The 10 crystals that contain titanium in the table below were calculated with LDA in SIESTA 5.4.2, and for each we give the minimum direct gap, formation energy and mean nearest-neighbour distance.

```
crystal,structure,minimum direct gap (eV),formation energy (eV/atom),mean nearest-neighbour distance (Å)
Ti4CoIr3Sb4,P-43m,0.86,-0.70,2.5541
Ti4PdPt3Ge4,P-43m,0.86,-0.82,2.5385
TiZnBr6,R-3,1.14,-1.35,2.4980
TiZnCl6,R-3,1.83,-1.61,2.3367
BaSrHfTiO6,F-43m,2.45,-3.76,2.1347
BaSrTi2O6,P4mm,2.07,-3.71,2.0873
HfTiPb2O6,I4mm,2.53,-2.86,2.0684
CdTiO3,Pmc2_1,2.24,-2.71,1.9885
HfTiO4,P-4m2,2.41,-3.67,1.9726
TiSiC2,P6_3mc,1.15,-0.09,1.9238
```

Crystals with a higher formation energy tend to have a smaller minimum direct gap, though not necessarily without exceptions. HfTiPb2O6 and BaSrTi2O6 run against this pattern. HfTiPb2O6 has the higher formation energy (-2.86 eV/atom vs. -3.71 eV/atom), and still its minimum direct gap, 2.53 eV, is larger than the 2.07 eV found for BaSrTi2O6. Averaged over the 5 crystals that contain oxygen, the formation energy is -3.34 eV/atom. For the remaining crystals it is -0.91 eV/atom.